# Shear modulus, mean nearest-neighbour distance and transverse speed of sound in crystals that contain hafnium

The table holds calculated shear modulus, mean nearest-neighbour distance and transverse speed of sound. It covers 6 crystals that contain hafnium. The calculations used PBEsol in VASP 6.6.1.

<table>
<tr><th>crystal</th><th>shear modulus (GPa)</th><th>mean nearest-neighbour distance (Å)</th><th>transverse speed of sound (km/s)</th></tr>
<tr><td>HfIr (P4/mmm)</td><td>68</td><td>2.817</td><td>1.93</td></tr>
<tr><td>Zr3HfNi4Sn4 (P-43m)</td><td>81</td><td>2.621</td><td>3.05</td></tr>
<tr><td>Hf3SnO8 (Immm)</td><td>101</td><td>2.071</td><td>3.39</td></tr>
<tr><td>HfGeO4 (I4_1md)</td><td>103</td><td>1.915</td><td>3.60</td></tr>
<tr><td>HfSiGeSnO8 (Cmm2)</td><td>121</td><td>1.866</td><td>4.16</td></tr>
<tr><td>ZrHf2C3 (Immm)</td><td>184</td><td>2.305</td><td>4.12</td></tr>
</table>

HfIr has the largest mean nearest-neighbour distance in the table, 2.817 Å. HfSiGeSnO8 has the smallest mean nearest-neighbour distance, 1.866 Å. In most cases a higher transverse speed of sound goes with a smaller mean nearest-neighbour distance. This is a tendency, not a law.

Not every pair fits. For ZrHf2C3 the transverse speed of sound is 4.12 km/s and the mean nearest-neighbour distance is 2.305 Å. For Hf3SnO8 they are 3.39 km/s and 2.071 Å. The mean nearest-neighbour distance of ZrHf2C3 is larger, although its transverse speed of sound is higher. Compare HfSiGeSnO8 and ZrHf2C3. Transverse speed of sound: 4.16 km/s and 4.12 km/s. Mean nearest-neighbour distance: 1.866 Å and 2.305 Å. Similar transverse speed of sound, different mean nearest-neighbour distance.